This table gives calculated bulk modulus, mean nearest-neighbour distance and transverse speed of sound for 11 crystals of space group P4/mmm that contain nitrogen. The calculations used PET-OMAD-S and were run in UPET.

| crystal | bulk modulus (GPa) | mean nearest-neighbour distance (Å) | transverse speed of sound (km/s) |
|---|---|---|---|
| TaMoN2 | 330.49 | 2.168 | 2.75 |
| AlMoN2 | 312.92 | 2.076 | 3.86 |
| Ti2CN | 259.18 | 2.121 | 5.78 |
| ZrNbCN | 257.17 | 2.237 | 4.44 |
| Sc2AlGaN4 | 218.66 | 2.137 | 5.66 |
| LuTiN2 | 202.24 | 2.208 | 4.32 |
| CaMg2AsN | 81.94 | 2.340 | 4.24 |
| CaMg2PN | 81.85 | 2.312 | 4.91 |
| CaMg2SbN | 71.86 | 2.407 | 3.77 |
| CaMg2BiN | 70.61 | 2.435 | 3.15 |
| BaCa2BiN | 46.21 | 2.727 | 2.60 |

Of all entries, BaCa2BiN has the largest mean nearest-neighbour distance (2.727 Å) and AlMoN2 the smallest mean nearest-neighbour distance (2.076 Å). Where the bulk modulus is higher, the mean nearest-neighbour distance is usually smaller. The tendency does not hold for TaMoN2 and Ti2CN. With 330.49 GPa, TaMoN2 has a higher bulk modulus than Ti2CN (259.18 GPa), while its mean nearest-neighbour distance, 2.168 Å, is larger than that of Ti2CN (2.121 Å).